For 12 films that contain potassium, I calculated the electron affinity, ionisation energy and minimum direct gap with PBE0@PBE in GPAW 26.7.0, and the results are in the table below. For the geometries, I used structures relaxed with PBEsol.

| crystal | crystal structure | film | electron affinity (eV) | ionisation energy (eV) | minimum direct gap (eV) |
|---|---|---|---|---|---|
| K2PtCl6(110) | Fm-3m | 10.3 Å | 4.463 | 8.4 | 3.985 |
| K2SeBr2O5(11-20) | – | 12 Å, Se at the surface | 2.770 | 6.9 | 4.194 |
| K2S3(100) | Cmc2_1 | 7.1 Å | 2.212 | 5.7 | 3.518 |
| KAgSiO3(001) | C2/c | 7.5 Å | 2.124 | 6.7 | 4.689 |
| KLiZnS2(100) | I-4m2 | 7.8 Å | 2.098 | 6.6 | 4.475 |
| K2PtH4(100) | I4/mmm | 11.4 Å | 1.763 | 6.3 | 4.626 |
| KBrO3(11-20) | – | 12 Å, O at the surface | 1.638 | 7.9 | 6.299 |
| KMgSb(10-10) | P6_3mc | 8.3 Å | 1.365 | 3.3 | 1.958 |
| CsRb2K3Br6(11-20) | – | 7 Å, Rb at the surface | 1.181 | 6.9 | 5.758 |
| RbKCl2(11-20) | R-3m | 6.8 Å | 0.930 | 7.0 | 6.068 |
| K2SiF6(110) | Fm-3m | 11.5 Å | 0.809 | 10.6 | 9.758 |
| Rb2K3Cl5(010) | C2/m | 5.3 Å | 0.762 | 7.0 | 6.198 |

On the whole, the electron affinity falls as the minimum direct gap rises in this table. KAgSiO3(001) doesn't follow this. Its minimum direct gap is larger than that of KMgSb(10-10) (4.689 eV against 1.958 eV), yet its electron affinity, 2.124 eV, is larger than the 1.365 eV of KMgSb(10-10). Another case is KBrO3(11-20), which has a larger minimum direct gap than CsRb2K3Br6(11-20) (6.299 eV vs. 5.758 eV) and still ends up with a larger electron affinity: 1.638 eV, compared with 1.181 eV for CsRb2K3Br6(11-20). K2PtCl6(110) has the largest electron affinity in the table, at 4.463 eV, and Rb2K3Cl5(010) the smallest, at 0.762 eV.